For 6 crystals of space group I4_1md that contain germanium, the lattice parameters a were calculated with LDA using VASP 6.6.1. The results are given in the table below. The mean atomic mass was not calculated but followed directly from the formula of each crystal.

```
crystal	a (Å)	mean atomic mass (u)
SiGeO4	6.0439	27.5
LaAlGe	4.2781	79.5
PrAlGe	4.1547	80.2
NdAlGe	4.1632	81.3
SmAlGe	4.1819	83.3
W2Si3Ge	4.5533	87.4
```

Among these crystals, the lattice parameter a reached its maximum of 6.0439 Å for SiGeO4 and its minimum of 4.1547 Å for PrAlGe. Within this table, the lattice parameter a could not be predicted from the mean atomic mass.